For 11 crystals of space group Fm-3m, the refractive index and formation energy were calculated with PBEsol in VASP 6.6.1. The results follow. It should be kept in mind that such calculations do not establish whether these crystals can all be made. Some exist only on paper.

```
crystal     long-wavelength refractive index  formation energy (eV/atom)
Cs2SiF6                                1.435                       −3.21
Cs2MgZnF6                              1.620                       −2.87
Ag2SiF6                                1.645                       −2.17
K2NaAlH6                               1.833                       −0.27
Cs2PdCl6                               1.873                       −1.29
Sr2ZrSnO6                              2.076                       −2.86
Cs2AgBiCl6                             2.112                       −1.39
Tl2AgBiCl6                             2.268                       −0.86
Ba2ScNbO6                              2.292                       −3.27
Sr2VGaO6                               2.519                       −2.66
HfTiPb2O6                              2.741                       −2.52
```

The highest formation energy in the table belongs to K2NaAlH6 (−0.27 eV/atom), the lowest to Ba2ScNbO6 (−3.27 eV/atom). Sorting by formation energy gives no consistent order in refractive index. The 3 crystals that contain chlorine have a mean formation energy of −1.18 eV/atom, against −2.48 eV/atom for the others. With almost equal formation energies, −3.21 eV/atom for Cs2SiF6 and −3.27 eV/atom for Ba2ScNbO6, the two crystals still differ markedly in refractive index: 1.435 against 2.292.